For 19 films that contain silver, the surface energy, work function, density of states near the Fermi level and mean nearest-neighbour distance shown below come from calculations with PBE, run in VASP.

```
crystal         crystal structure    film  surface energy (J/m²)  work function (eV)  DOS within 0.2 eV of the Fermi level (states/eV per atom)  mean nearest-neighbour distance (Å)
Ca2AgSi(010)                 Amm2   5.9 Å                    0.7                 3.0                                                      0.711                               2.8544
LiAg(110)               CsCl type  13.5 Å                    0.6                 3.5                                                      0.320                               2.7239
ScAg(110)               CsCl type  14.6 Å                    1.1                 3.6                                                      1.049                               2.9147
Zr2Ag(001)                 I4/mmm  18.2 Å                    2.3                 3.7                                                      1.098                               3.0173
ScAg2(100)                 I4/mmm   8.9 Å                    1.4                 3.7                                                      0.744                               2.8861
MgAgSb(100)                P4/nmm  11.1 Å                    0.5                 4.0                                                      0.164                               2.8491
AlCoAg(100)                  I4mm   7.3 Å                    1.8                 4.0                                                      1.034                               2.4684
Mg4CdAg5(110)              P4/mmm   7.1 Å                    0.8                 4.0                                                      0.365                               2.8499
Mg2Ag5(001)                  C2/m  13.2 Å                    1.0                 4.1                                                      0.315                               2.8670
AlAg(11-20)               WC type   8.9 Å                    0.9                 4.1                                                      0.370                               2.7187
InAgSn(11-20)                P3m1   5.1 Å                    0.4                 4.1                                                      0.522                               2.9304
Ni3Ag2Sn2(001)               C2/m  15.2 Å                    1.0                 4.2                                                      0.684                               2.5651
AgAs2(001)                   Pnnm   9.1 Å                    0.6                 4.2                                                      0.409                               2.5346
AgMo4(010)                   Fmmm   4.4 Å                    2.0                 4.4                                                      0.775                               2.5688
Al2AgPd(110)              Heusler   8.9 Å                    0.8                 4.5                                                      0.301                               2.6482
AgPt(11-20)               WC type   8.4 Å                    1.4                 4.6                                                      0.662                               2.7089
AgAu(10-10)                  R-3m   5.1 Å                    0.8                 4.8                                                      0.307                               2.8133
CoAgSi2(010)               Pmn2_1   6.5 Å                    1.0                 4.9                                                      0.673                               2.3644
AgAu4(10-11)                 R-3m  10.1 Å                    0.8                 5.0                                                      0.281                               2.8545
```

As a rule, density of states near the Fermi level and surface energy rise together in this table. Ca2AgSi(010) and Mg2Ag5(001) go against this tendency. Ca2AgSi(010) has the higher density of states near the Fermi level (0.711 states/eV per atom against 0.315 states/eV per atom), yet its surface energy is lower than that of Mg2Ag5(001): 0.7 J/m² compared with 1.0 J/m². Looking at surface energy alone, Zr2Ag(001) leads with 2.3 J/m², and InAgSn(11-20) trails with 0.4 J/m².